Calculations with WC in GPAW yield the Young's modulus and Debye temperature for 10 crystals with the zinc-blende structure. These values make up the table.

```
crystal	Young's modulus (GPa)	elastic Debye temperature (K)
TaC	220.6	370.8
InAs	68.3	236.7
SiSn	95.2	320.4
ZnTe	63.1	225.6
MgS	48.7	348.4
InP	83.9	294.8
SiGe	137.4	448.7
MgSe	40.0	239.2
TiC	97.1	430.4
ScN	120.8	496.1
```

The Debye temperature broadly follows the Young's modulus. Compare TaC with ScN. The Young's modulus is 220.6 GPa for TaC and 120.8 GPa for ScN. The Debye temperature, however, is 370.8 K for TaC and 496.1 K for ScN, so it is lower for TaC. With a Young's modulus of 95.2 GPa, SiSn is close to TiC at 97.1 GPa. Its Debye temperature of 320.4 K, however, lies well apart from the 430.4 K of TiC. Of all crystals in the table, TaC has the highest Young's modulus, at 220.6 GPa. The lowest Young's modulus belongs to MgSe, at 40.0 GPa.